# Results for crystals of space group P3m1, maximum atomic spin moment and mean nearest-neighbour distance

The table lists the maximum atomic spin moment and mean nearest-neighbour distance of 9 crystals of space group P3m1. All values were calculated with PBE in SIESTA.

```
crystal	max. spin moment of an atom (μB)	mean nearest-neighbour distance (Å)
CoPtAsI	0.366	2.5351
NiCuPt	0.565	2.5541
Ni2AgIr3	0.764	2.5860
Al4CoCu3	1.211	2.5733
AlCoNi	1.308	2.4949
Zn5CoO6	2.600	1.9965
Cd5CoO6	2.659	2.1531
CaMn2AsP	3.578	2.5040
MnHgSeS	4.540	2.4817
```

Crystals with a larger mean nearest-neighbour distance mostly have a smaller maximum atomic spin moment. This is a tendency, not a strict rule. One exception is Ni2AgIr3 compared with CoPtAsI: Ni2AgIr3 has the larger mean nearest-neighbour distance of the two (2.5860 Å against 2.5351 Å), yet its maximum atomic spin moment is larger (0.764 μB against 0.366 μB). AlCoNi and MnHgSeS have nearly the same mean nearest-neighbour distance: 2.4949 Å and 2.4817 Å. Their maximum atomic spin moment differs clearly, 1.308 μB against 4.540 μB.